### Data on crystals that contain molybdenum: minimum direct gaps

The minimum direct gaps of the 15 crystals that contain molybdenum in the following table are calculated values, obtained with rev-vdW-DF2 as implemented in Quantum ESPRESSO. Each structure entered these calculations after a prior relaxation with PBE+D3(BJ). The column of mean atomic masses is taken from the formulas and does not come from the calculations.

```
crystal     structure  mean atomic mass (u)  minimum direct gap (eV)
MoS2         P6_3/mmc                 53.36                     1.71
MoS2              R3m                 53.36                     1.78
Mo2SeS3          P3m1                 61.18                     1.33
WMoS4           P-6m2                 68.01                     1.55
MoSeS             R3m                 68.99                     1.67
W2Mo2SeS7          Cm                 71.91                     1.29
W3MoS8          P-6m2                 75.33                     1.51
W3MoS8           Imm2                 75.33                     1.51
WMoSe2S2          R3m                 83.64                     1.51
W2Mo2Se7S        P3m1                 95.37                     0.88
WMoSe4          P-6m2                 99.28                     1.34
W3MoSe8          Pmm2                106.60                     1.06
W3MoTe2Se6       P3m1                114.71                     1.15
W3MoTe2Se6       Pmm2                114.71                     0.82
W3MoTe8          Pmm2                139.02                     0.74
```

The mean atomic mass and the minimum direct gap tend to move in opposite directions: where the mean atomic mass is higher, the minimum direct gap is mostly smaller. W3MoS8 (P-6m2) and Mo2SeS3 go against this: W3MoS8 (P-6m2) has the higher mean atomic mass of the two (75.33 u against 61.18 u), yet its minimum direct gap is larger (1.51 eV against 1.33 eV). Among the 3 crystals that contain tellurium, the minimum direct gap averages 0.90 eV, whereas the others give a mean of 1.43 eV.